# Computed formation energy, density of states near the Fermi level and volume per atom for crystals that contain nitrogen

The table lists the formation energy, density of states near the Fermi level and volume per atom of 11 crystals that contain nitrogen, calculated with r2SCAN in VASP.

```json
[
  {"crystal": "InBSbN", "structure": "P3m1", "formation energy (eV/atom)": 0.071, "DOS within 0.2 eV of the Fermi level (states/eV per atom)": 0.12, "volume per atom (Å³)": 17.40},
  {"crystal": "AlB3As2N2", "structure": "P3m1", "formation energy (eV/atom)": -0.251, "DOS within 0.2 eV of the Fermi level (states/eV per atom)": 0.02, "volume per atom (Å³)": 11.13},
  {"crystal": "WN", "structure": "P6_3/mmc", "formation energy (eV/atom)": -0.305, "DOS within 0.2 eV of the Fermi level (states/eV per atom)": 0.29, "volume per atom (Å³)": 10.09},
  {"crystal": "Nb2WCN2", "structure": "I4mm", "formation energy (eV/atom)": -0.598, "DOS within 0.2 eV of the Fermi level (states/eV per atom)": 0.39, "volume per atom (Å³)": 10.89},
  {"crystal": "Sr2N", "structure": "R-3m", "formation energy (eV/atom)": -0.712, "DOS within 0.2 eV of the Fermi level (states/eV per atom)": 0.29, "volume per atom (Å³)": 29.90},
  {"crystal": "VWN2", "structure": "Pmma", "formation energy (eV/atom)": -0.754, "DOS within 0.2 eV of the Fermi level (states/eV per atom)": 0.48, "volume per atom (Å³)": 9.41},
  {"crystal": "Ti2Mo2CN3", "structure": "R3m", "formation energy (eV/atom)": -0.997, "DOS within 0.2 eV of the Fermi level (states/eV per atom)": 0.47, "volume per atom (Å³)": 9.93},
  {"crystal": "TaNb4N5", "structure": "Amm2", "formation energy (eV/atom)": -1.377, "DOS within 0.2 eV of the Fermi level (states/eV per atom)": 0.08, "volume per atom (Å³)": 10.85},
  {"crystal": "ZrNb2N3", "structure": "P-3m1", "formation energy (eV/atom)": -1.434, "DOS within 0.2 eV of the Fermi level (states/eV per atom)": 0.43, "volume per atom (Å³)": 11.14},
  {"crystal": "TiNbVN3", "structure": "Imm2", "formation energy (eV/atom)": -1.439, "DOS within 0.2 eV of the Fermi level (states/eV per atom)": 0.53, "volume per atom (Å³)": 9.69},
  {"crystal": "ZrTi4N5", "structure": "Immm", "formation energy (eV/atom)": -1.938, "DOS within 0.2 eV of the Fermi level (states/eV per atom)": 0.42, "volume per atom (Å³)": 10.09}
]
```

Of the crystals listed, Sr2N has the largest volume per atom, at 29.90 Å³, and VWN2 the smallest volume per atom, at 9.41 Å³. Crystals with a higher density of states near the Fermi level tend to have a smaller volume per atom. A counterexample is ZrNb2N3, whose density of states near the Fermi level of 0.43 states/eV per atom is higher than the 0.29 states/eV per atom of WN, while its volume per atom, 11.14 Å³, is larger than the 10.09 Å³ found for WN.